## Computed values of transverse speed of sound, Young's modulus and elastic constant C12, crystals of two elements

This table holds the calculated transverse speed of sound, Young's modulus and elastic constant C12 of 11 crystals of two elements. The calculations were done in UPET at the PET-OMat-S level.

```
crystal   structure  transverse speed of sound (km/s)  Young's modulus (GPa)  C12 (GPa)
MnRh      CsCl type                             3.007                  213.8         94
Ti3W5           R32                             2.190                  176.3        166
ScSe      NiAs type                             2.899                  105.5         43
NiS       NiAs type                             1.760                   50.3        117
MnNi3    Cu3Au type                             3.257                  232.0        144
Nb2N3         P-3m1                             4.852                  421.3        192
Li3In         Fm-3m                             2.150                   35.8         20
CuPt7         Fm-3m                             1.677                  152.0        192
Ir7W          Fm-3m                             3.063                  509.7        243
Ta2Re3         R-3m                             2.624                  337.5        202
Au7W          Fm-3m                             0.969                   49.7        143
```

Of all crystals here, Au7W comes out with the lowest transverse speed of sound, 0.969 km/s. At the other end is Nb2N3, with 4.852 km/s. In most cases, the crystal with the higher Young's modulus also has the higher transverse speed of sound. Ti3W5 and ScSe go against this tendency. With a Young's modulus of 176.3 GPa, Ti3W5 is above ScSe (105.5 GPa), while the transverse speed of sound of Ti3W5, 2.190 km/s, is lower than that of ScSe, 2.899 km/s.